What you see in the table are the work function and surface energy of 8 films that contain tin, calculated with PBEsol using Quantum ESPRESSO 7.5.

| crystal | crystal structure | film | work function (eV) | surface energy (J/m²) |
|---|---|---|---|---|
| In5Sn(010) | C2/m | 5.1 Å | 3.987 | 0.50 |
| InAuSn2(110) | P4/mmm | 9.7 Å | 4.220 | 0.45 |
| CuAg3Sn2(010) | Immm | 6.3 Å | 4.360 | 0.84 |
| CuAuSn2(010) | Imm2 | 5.2 Å | 4.437 | 1.13 |
| AlAu2Sn(11-20) | P-6m2 | 4.1 Å | 4.563 | 0.72 |
| Si3Ge3SnC(010) | Cm | 9.6 Å | 4.661 | 1.17 |
| Pt2SiSn(100) | Pmn2_1 | 7.2 Å | 4.683 | 1.41 |
| ZnIrRuSn(110) | P4mm | 6.6 Å | 4.818 | 1.57 |

Roughly speaking, the crystals that have the higher surface energy are also the ones with the larger work function, though there are exceptions. One pair that breaks the pattern is In5Sn(010) and InAuSn2(110). The surface energy of In5Sn(010) is 0.50 J/m² and that of InAuSn2(110) is 0.45 J/m², yet the work function of In5Sn(010), 3.987 eV, is smaller than the 4.220 eV of InAuSn2(110). The surface energy spans from 0.45 J/m² for InAuSn2(110) up to 1.57 J/m² for ZnIrRuSn(110).